This table gives calculated density and volume per atom for 10 crystals of four elements. The calculations used rev-vdW-DF2 and were run in VASP 6.6.1. Mean atomic masses were taken from the formulas rather than calculated.

```
crystal      structure  mean atomic mass (u)  density (g/cm³)  volume per atom (Å³)
TaSnPbC            R3m                129.72            10.02                21.503
Hf2Sn2Se3S5         Pm                 82.63             5.72                23.991
W4As4I3Br           Pm                124.64             9.17                22.566
Ti2WMoS8          P3m1                 52.67             4.76                18.384
GaSb3Te2S4          Cm                 81.84             5.23                25.975
SnPb2TeSe2        P3m1                136.44             7.48                30.306
MgGaAgPt         F-43m                 99.24            10.14                16.257
InB3P2N2          P3m1                 29.65             3.54                13.918
Ti2AlFeO6         Pmm2                 27.46             4.08                11.184
In4B2P3N3         P3m1                 51.32             5.33                15.985
```

Ordering the crystals by rising mean atomic mass puts them roughly in order of rising volume per atom too. TaSnPbC and GaSb3Te2S4 are an exception. TaSnPbC has a higher mean atomic mass than GaSb3Te2S4 (129.72 u and 81.84 u), but a smaller volume per atom (21.503 Å³ and 25.975 Å³). Crystals that contain tin (3 of them) average 25.267 Å³ in volume per atom, against 17.753 Å³ for the remainder. Of all entries, SnPb2TeSe2 has the largest volume per atom (30.306 Å³) and Ti2AlFeO6 the smallest volume per atom (11.184 Å³).